**Table of band gap and effective hole mass for crystals that contain phosphorus**

This table covers 8 crystals that contain phosphorus. For each crystal it gives the band gap and effective hole mass. The values come from calculations with r2SCAN+rVV10, run in the unnamed code.

```
crystal            band gap (eV)  hole mass (mₑ)
Zn2SiSnP4 (I-4)            1.427             0.3
Al4SbAsP2 (I-42m)          1.196             0.3
B6P5N (P-62m)              0.546             0.2
Al3As2P (Imm2)             1.732             0.3
In3As2P (Imm2)             0.413             0.1
Al2AsP (P3m1)              1.627             0.4
Ga4As3P (Amm2)             1.288             0.2
Al3As2P (P3m1)             1.682             0.3
```

The table shows a tendency. The band gap mostly grows with the effective hole mass. Al2AsP and Al3As2P (Imm2) form an exception. Al2AsP has the larger effective hole mass of the two, with 0.4 mₑ against 0.3 mₑ. Its band gap, however, is smaller, with 1.627 eV against 1.732 eV.

Among these crystals, the band gap is largest for Al3As2P (Imm2) (1.732 eV). It is smallest for In3As2P (0.413 eV). The mean band gap is 1.559 eV for the 4 crystals that contain aluminium. It is 0.918 eV for all other crystals.